Films with (11-20) faces that contain antimony compared by mean nearest-neighbour distance, surface energy and band gap

Here we look at 6 films with (11-20) faces that contain antimony. For each one, the mean nearest-neighbour distance, surface energy and band gap were computed with WC, using SIESTA, and the results are collected in the table.

```
crystal,crystal structure,film,mean nearest-neighbour distance (Å),surface energy (J/m²),band gap (eV)
AlInSbN(11-20),P3m1,5.8 Å,2.122,0.48,0.0
MgGeSb2(11-20),P3m1,6.6 Å,2.681,0.34,0.0
SrCuSb(11-20),P6_3/mmc,4.5 Å,2.699,0.95,1.3
In2SbAs(11-20),R3m,6.7 Å,2.704,0.50,0.3
Sn2SbCl(11-20),R-3m,4.5 Å,2.812,0.34,0.2
LuScBiSb(11-20),R3m,4.3 Å,2.849,0.98,0.4
```

There is a tendency here, though not a strict law. A higher surface energy generally goes with a larger band gap. AlInSbN(11-20) and Sn2SbCl(11-20) run against this tendency. AlInSbN(11-20) has the higher surface energy of the two (0.48 J/m² and 0.34 J/m²), while its band gap is smaller (0.0 eV and 0.2 eV).